Calculation results for crystals of two elements, mean nearest-neighbour distance and density

The table lists the mean nearest-neighbour distance and density of 11 crystals of two elements. All values were calculated with MACE-MPA-0 in MACE.

| crystal | structure | mean nearest-neighbour distance (Å) | density (g/cm³) |
|---|---|---|---|
| K3Bi | Fm-3m | 3.7353 | 3.4 |
| K2S | antifluorite | 3.2402 | 1.7 |
| AsTe | NiAs type | 2.9653 | 6.5 |
| LiI | wurtzite | 2.7946 | 3.3 |
| NbCu | CsCl type | 2.7045 | 8.5 |
| Cu7Ag | P-6m2 | 2.5899 | 8.9 |
| MnNi | P4/mmm | 2.5409 | 7.5 |
| AlCu3 | Fm-3m | 2.5302 | 7.2 |
| TaAs | P-62m | 2.5215 | 10.6 |
| NiSi | P6_3/mmc | 2.2418 | 4.7 |
| PtB | NiAs type | 2.0948 | 15.7 |

Where the mean nearest-neighbour distance is larger, the density is mostly lower. NbCu is an exception. Its mean nearest-neighbour distance is larger than that of NiSi, 2.7045 Å against 2.2418 Å. Yet its density is higher, 8.5 g/cm³ against 4.7 g/cm³. The tendency fails for Cu7Ag and AlCu3 too. With 2.5899 Å against 2.5302 Å, Cu7Ag has the larger mean nearest-neighbour distance. Its density, 8.9 g/cm³, is higher than the 7.2 g/cm³ found for AlCu3. For K3Bi, the mean nearest-neighbour distance is 3.7353 Å. No other crystal here reaches that. At the other end stands PtB, with 2.0948 Å.